Below are 10 point defects in crystals that contain hafnium, each with its defect formation energy, maximum shift of a host atom and outward shift of the neighbours as calculated with SevenNet-l3i5 in SevenNet 0.13.0.

| crystal | crystal structure | defect | defect formation energy (eV) | max. shift of a host atom (Å) | mean outward shift of neighbours (Å) |
|---|---|---|---|---|---|
| BaSrHfTiO6 | F-43m | Hf vacancy, cell of 39 atoms | 15.32 | 0.350 | 0.1 |
| Zr3HfO8 | Amm2 | O vacancy (site 1 of 6), cell of 23 atoms | 6.08 | 0.199 | -0.1 |
| Ba3HfTi2O9 | Cmm2 | O vacancy (next to 1 Hf and 1 Ti), cell of 29 atoms | 5.78 | 0.145 | 0.1 |
| ZrHfTi2O8 | C222 | O vacancy (next to 2 Ti and 1 Zr), cell of 35 atoms | 4.47 | 0.303 | 0.3 |
| HfTiSi4 | F222 | Hf vacancy, cell of 35 atoms | 3.25 | 0.257 | -0.1 |
| ZrHfN2 | C2/m | N vacancy (next to 4 Hf and 2 Zr), cell of 31 atoms | 3.22 | 0.047 | 0.0 |
| ZrHf5N6 | P-3m1 | Hf vacancy (site 1 of 3), cell of 35 atoms | 2.18 | 0.139 | 0.1 |
| Hf2TiSnO8 | Immm | Ti-on-Hf antisite, cell of 24 atoms | 1.74 | 0.098 | -0.1 |
| Hf2TiNbN4 | Pmmm | Nb-on-Ti antisite, cell of 32 atoms | 1.58 | 0.080 | 0.1 |
| Zr4Hf | P-6m2 | Zr-on-Hf antisite, cell of 40 atoms | -0.04 | 0.023 | 0.0 |

Where the maximum shift of a host atom is larger, the defect formation energy is mostly higher too. The O vacancy in ZrHfTi2O8 departs from this tendency: its maximum shift of a host atom is larger than that of the O vacancy in Zr3HfO8 (0.303 Å against 0.199 Å), yet its defect formation energy is lower (4.47 eV against 6.08 eV). The Hf vacancy in BaSrHfTiO6 has the largest maximum shift of a host atom in the table, at 0.350 Å, and the Zr-on-Hf antisite in Zr4Hf the smallest, at 0.023 Å.

The defect energies refer to neutral defects, with atoms exchanged with the pure elements.